### Computed volumes per atom across a set of crystals of two elements

Listed here are 13 crystals of two elements together with their volumes per atom, which were obtained from RPBE+D3 calculations in VASP. As for the mean atomic mass, it is fixed by the formula and does not depend on the calculations.

```
crystal   structure  mean atomic mass (u)  volume per atom (Å³)
LiH       CsCl type                     4                   7.4
BN              R3m                    12                   9.0
Al2O3           R-3                    20                   9.1
CaCl2        rutile                    37                  29.3
CdO       rock salt                    64                  14.0
TiSe2     CdI2 type                    69                  22.2
KI        rock salt                    83                  48.3
Cu3Au    Cu3Au type                    97                  13.5
MnSn2        I4/mcm                    97                  19.7
MnPt         P4/mmm                   125                  15.2
CsI       rock salt                   130                  65.0
PdBi2          C2/m                   175                  25.6
TlBi2        P6/mmm                   207                  33.1
```

- Of all entries, LiH has the smallest volume per atom at 7.4 Å³, whereas CsI reaches 65.0 Å³, the largest volume per atom listed.
- Moving to entries with a higher mean atomic mass, one usually finds that the volume per atom is larger as well.
- One deviation concerns Cu3Au and CaCl2, where the mean atomic mass is higher for Cu3Au (97 u, compared with 37 u for CaCl2) but the volume per atom of Cu3Au (13.5 Å³) is smaller than that of CaCl2 (29.3 Å³).